### Crystals of space group R3m: calculated formation energy and Young's modulus

This table holds calculated values, not measured ones: the formation energy and Young's modulus of 12 crystals of space group R3m, obtained with PET-OMat-S in UPET.

```json
[
  {"crystal": "Si4GeSn5", "formation energy (eV/atom)": 0.1979, "Young's modulus (GPa)": 63.2},
  {"crystal": "Ga4InBi5", "formation energy (eV/atom)": 0.0487, "Young's modulus (GPa)": 42.8},
  {"crystal": "FeNiPdPt", "formation energy (eV/atom)": -0.0413, "Young's modulus (GPa)": 186.6},
  {"crystal": "In5Bi2Sb3", "formation energy (eV/atom)": -0.0509, "Young's modulus (GPa)": 35.5},
  {"crystal": "ZnSiCS", "formation energy (eV/atom)": -0.1632, "Young's modulus (GPa)": 212.4},
  {"crystal": "B12AsP", "formation energy (eV/atom)": -0.2002, "Young's modulus (GPa)": 378.6},
  {"crystal": "Mg2ZnNiSn2", "formation energy (eV/atom)": -0.2112, "Young's modulus (GPa)": 72.8},
  {"crystal": "In7As6P", "formation energy (eV/atom)": -0.2301, "Young's modulus (GPa)": 67.6},
  {"crystal": "Al2In2AsN5", "formation energy (eV/atom)": -0.2380, "Young's modulus (GPa)": 132.2},
  {"crystal": "Al3Ga2As4P", "formation energy (eV/atom)": -0.4436, "Young's modulus (GPa)": 101.6},
  {"crystal": "Cd5Te2S3", "formation energy (eV/atom)": -0.5288, "Young's modulus (GPa)": 39.2},
  {"crystal": "ScAl2InN4", "formation energy (eV/atom)": -0.9345, "Young's modulus (GPa)": 315.3}
]
```

If I sort the crystals by Young's modulus, the formation energies show no clear pattern along the list. Of all the crystals here, Si4GeSn5 has the highest formation energy (0.1979 eV/atom), while ScAl2InN4 has the lowest (−0.9345 eV/atom).